## Substitution energy and maximum gap near the Fermi level across point defects in crystals that contain silicon

The table lists substitution energy and maximum gap near the Fermi level for 8 point defects in crystals that contain silicon. We compute every value with r2SCAN, running GPAW.

```
crystal,crystal structure,defect,substitution energy (eV),max. gap near the Fermi level (eV)
SiO2,C2/c,"Ag-doped, cell of 24 atoms",12.38,4.572
Si4SnC5,P3m1,"B-doped, cell of 40 atoms",2.64,1.480
ZnCu2SiSe4,Pmn2_1,"Ga-doped, cell of 32 atoms",1.38,0.433
Si3Ge,P-6m2,"B-doped, cell of 32 atoms",0.93,0.482
CdSiAs2,I-42d,"Al-doped, cell of 32 atoms",0.53,0.983
SiGe,Cm,"P-doped, cell of 36 atoms",0.45,0.624
SiGe9,I-4,"Sn-doped, cell of 40 atoms",0.25,0.485
K2SiF6,Fm-3m,"Cs-doped, cell of 36 atoms",0.19,8.458
```

Cs-doped K2SiF6 has the largest maximum gap near the Fermi level in the table, 8.458 eV, and Ga-doped ZnCu2SiSe4 has the smallest, 0.433 eV. We find no clear link between maximum gap near the Fermi level and substitution energy across this table. Among these crystals, 3 contain germanium. Their maximum gap near the Fermi level averages 0.530 eV, compared with 3.185 eV for the others. We treat all defects as neutral, and we take their energies for atoms exchanged with the pure elements.